The following table holds calculated values. It gives the surface energy and mean nearest-neighbour distance for 8 films with (100) faces. The calculations used MACE-MPA-0 in MACE.

| crystal | crystal structure | film | surface energy (J/m²) | mean nearest-neighbour distance (Å) |
|---|---|---|---|---|
| SrClF(100) | P4/nmm | 4.2 Å | 0.2 | 2.60 |
| Sn(100) | I4_1/amd | 11.9 Å | 0.4 | 3.02 |
| PaSb2(100) | P4/nmm | 10.7 Å | 1.0 | 3.07 |
| HfO2(100) | I4_1/amd | 6.0 Å | 1.0 | 2.00 |
| FeCoAs2(100) | Pmn2_1 | 10.2 Å | 1.3 | 2.29 |
| TiGe2(100) | Fddd | 3.7 Å | 1.4 | 2.59 |
| HfTiO4(100) | C2/m | 6.1 Å | 1.5 | 1.92 |
| IrO2(100) | rutile | 6.8 Å | 1.7 | 1.97 |

Among these crystals, the surface energy is highest for IrO2(100) (1.7 J/m²). It is lowest for SrClF(100) (0.2 J/m²). The table shows a tendency. The mean nearest-neighbour distance mostly falls as the surface energy grows.

PaSb2(100) and SrClF(100) form an exception. PaSb2(100) has the higher surface energy of the two, with 1.0 J/m² against 0.2 J/m². Its mean nearest-neighbour distance, however, is larger, with 3.07 Å against 2.60 Å. Consider the 3 crystals that contain oxygen. Their surface energy has a mean of 1.4 J/m². The other crystals have a mean surface energy of 0.9 J/m².